# Results for sulfur vacancies in crystals that contain sulfur: outward shift of the neighbours, maximum shift of a host atom and defect formation energy

Calculations with SevenNet-l3i5, run in SevenNet, provide the outward shift of the neighbours, maximum shift of a host atom and defect formation energy of the 18 sulfur vacancies in crystals that contain sulfur below.

```
crystal	crystal structure	defect	mean outward shift of neighbours (Å)	max. shift of a host atom (Å)	defect formation energy (eV)
PbS	rock salt	S vacancy, cell of 31 atoms	0.10	0.1	0.82
Pb5Se2S3	R-3m	S vacancy (site 1 of 2), cell of 29 atoms	0.10	0.1	1.71
Mo3Te2S4	–	S vacancy (site 3 of 4), sheet, cell of 26 atoms	0.10	0.1	2.81
NbS2	–	S vacancy, sheet, cell of 35 atoms	0.10	0.1	2.02
TaS2	–	S vacancy, sheet, cell of 35 atoms	0.11	0.1	0.79
Pb5SeS4	R-3m	S vacancy (site 2 of 2), cell of 29 atoms	0.08	0.1	1.68
CoS2	Pa-3	S vacancy, cell of 23 atoms	0.11	0.2	0.40
CaSO4	F-43m	S vacancy, cell of 23 atoms	-0.20	0.2	14.08
NiS	R3m	S vacancy, cell of 29 atoms	0.17	0.2	0.36
GaS	–	S vacancy, sheet, cell of 35 atoms	0.28	0.3	0.80
Co2NiS4	spinel	S vacancy, cell of 27 atoms	0.25	0.3	1.82
Na2ZnS2	Ibam	S vacancy, cell of 29 atoms	-0.29	0.5	2.92
CdZnS2	P3m1	S vacancy (next to 3 Cd and 1 Zn), cell of 35 atoms	-0.29	0.6	2.12
Cd6SeS5	Cm	S vacancy (site 2 of 5), cell of 35 atoms	-0.26	0.7	2.77
Zn4TeSeS2	R3m	S vacancy (site 2 of 2), cell of 31 atoms	-0.02	0.9	3.58
BeCd3Se2S2	P3m1	S vacancy (next to 4 Cd), cell of 31 atoms	-0.39	0.9	2.82
Zn5TeSeS3	R3m	S vacancy (site 3 of 3), cell of 29 atoms	-0.25	1.3	3.21
Sc4SeS5	–	S vacancy (site 3 of 5), sheet, cell of 29 atoms	0.09	2.3	1.54
```

In most pairs of crystals, the one with the larger outward shift of the neighbours has the lower defect formation energy. The S vacancy in Zn4TeSeS2 runs against this trend. Its outward shift of the neighbours is larger than that of the S vacancy in CdZnS2 (−0.02 Å against −0.29 Å), yet its defect formation energy is higher (3.58 eV against 2.12 eV). At 0.28 Å, the outward shift of the neighbours of the S vacancy in GaS is the largest in the table. The smallest outward shift of the neighbours belongs to the S vacancy in BeCd3Se2S2, with −0.39 Å. The defect energies apply to neutral defects, with atoms exchanged with the pure elements.